Band gap and volume per atom for crystals of two elements

The unnamed code was used with HSE06+D3(BJ) to calculate the band gap and volume per atom of the 12 crystals of two elements tabulated below. The column giving mean atomic mass is obtained from each formula and is not an outcome of the calculations.

| crystal | band gap (eV) | volume per atom (Å³) | mean atomic mass (u) |
|---|---|---|---|
| CuO (P3_221) | 0.00 | 9.21 | 40 |
| PdSe2 (Pnnm) | 0.00 | 19.72 | 88 |
| NbO2 (R3m) | 0.00 | 11.78 | 42 |
| NbO2 (Cm) | 0.00 | 11.80 | 42 |
| CdO (rock salt) | 0.98 | 12.65 | 64 |
| GaSe (R3m) | 1.70 | 23.56 | 74 |
| SnS2 (P4_2/nmc) | 2.09 | 24.79 | 61 |
| SnS2 (CdI2 type) | 2.21 | 21.76 | 61 |
| GeS2 (P4_2/nmc) | 2.36 | 21.43 | 46 |
| ZnO (rock salt) | 2.87 | 9.50 | 41 |
| V2O5 (P-1) | 3.56 | 12.79 | 26 |
| SnO2 (CdI2 type) | 3.79 | 12.97 | 50 |

Of the crystals listed, CuO has the smallest volume per atom (9.21 Å³) and SnS2 (P4_2/nmc) the largest (24.79 Å³). On the whole, volume per atom and mean atomic mass rise together: where the volume per atom is larger, the mean atomic mass tends to be higher as well. One counter-example is GeS2, whose volume per atom of 21.43 Å³ is larger than the 12.65 Å³ of CdO. Even so, its mean atomic mass is lower, at 46 u compared with 64 u. Although their volume per atom is almost identical, 12.65 Å³ for CdO and 12.79 Å³ for V2O5, the two differ markedly in mean atomic mass: 64 u against 26 u. The mean volume per atom is 11.53 Å³ for the 7 crystals that contain oxygen and 22.25 Å³ for those that do not.